# Calculated maximum atomic spin moment, formation energy and mean nearest-neighbour distance for crystals of space group P4/mmm

This table collects calculated maximum atomic spin moment, formation energy and mean nearest-neighbour distance for 9 crystals of space group P4/mmm. The method throughout is PBEsol, and the program is VASP.

```json
[
  {"crystal": "Ho2ZnPd", "max. spin moment of an atom (μB)": 3.520, "formation energy (eV/atom)": -0.6496, "mean nearest-neighbour distance (Å)": 3.007},
  {"crystal": "Mn3Cu5Ag2", "max. spin moment of an atom (μB)": 3.413, "formation energy (eV/atom)": 0.2068, "mean nearest-neighbour distance (Å)": 2.572},
  {"crystal": "AlFe2Rh", "max. spin moment of an atom (μB)": 2.069, "formation energy (eV/atom)": -0.1557, "mean nearest-neighbour distance (Å)": 2.546},
  {"crystal": "MnNi3Pt2", "max. spin moment of an atom (μB)": 3.338, "formation energy (eV/atom)": -0.0420, "mean nearest-neighbour distance (Å)": 2.541},
  {"crystal": "MnFe2Ni9", "max. spin moment of an atom (μB)": 3.211, "formation energy (eV/atom)": -0.0884, "mean nearest-neighbour distance (Å)": 2.457},
  {"crystal": "Al4Co15", "max. spin moment of an atom (μB)": 1.791, "formation energy (eV/atom)": -0.0372, "mean nearest-neighbour distance (Å)": 2.434},
  {"crystal": "Mn6InSnC2", "max. spin moment of an atom (μB)": 1.289, "formation energy (eV/atom)": -0.0845, "mean nearest-neighbour distance (Å)": 2.084},
  {"crystal": "Mn4Co4CN", "max. spin moment of an atom (μB)": 2.160, "formation energy (eV/atom)": -0.0099, "mean nearest-neighbour distance (Å)": 1.999},
  {"crystal": "MgMnO2", "max. spin moment of an atom (μB)": 2.903, "formation energy (eV/atom)": -1.8112, "mean nearest-neighbour distance (Å)": 1.995}
]
```

Knowing the formation energy of a crystal here tells one little about its maximum atomic spin moment. The highest formation energy in the table belongs to Mn3Cu5Ag2 (0.2068 eV/atom). The lowest formation energy belongs to MgMnO2 (-1.8112 eV/atom).